### Calculated gap between filled and empty levels, change in volume per atom and substitution energy across platinum-doped crystals that contain oxygen

Listed below are 6 platinum-doped crystals that contain oxygen with their gap between filled and empty levels, change in volume per atom and substitution energy, all calculated with r2SCAN+rVV10 in the unnamed code.

| crystal | crystal structure | defect | gap between filled and empty levels (eV) | change in volume (%) | substitution energy (eV) |
|---|---|---|---|---|---|
| GeO2 | P4_2/mnm | Pt-doped, cell of 24 atoms | 2.2 | 2.26 | 3.857 |
| BiFeO3 | R3c | Pt-doped, cell of 40 atoms | 0.0 | 0.75 | 3.984 |
| ZnO | wurtzite | Pt-doped, cell of 36 atoms | 0.6 | 1.01 | 5.372 |
| LiNbO3 | R3c | Pt-doped, cell of 70 atoms | 0.0 | 1.35 | 7.256 |
| SiO2 | P4_2/mnm | Pt-doped, cell of 48 atoms | 3.5 | 2.48 | 7.964 |
| SrTiO3 | I4/mcm | Pt-doped, cell of 40 atoms | 2.1 | 0.29 | 8.553 |

Values of substitution energy range from 3.857 eV for Pt-doped GeO2 up to 8.553 eV for Pt-doped SrTiO3. Comparing substitution energy with gap between filled and empty levels across the entries reveals no clear pattern.

All defects are neutral. Their energies refer to atoms exchanged with the pure elements.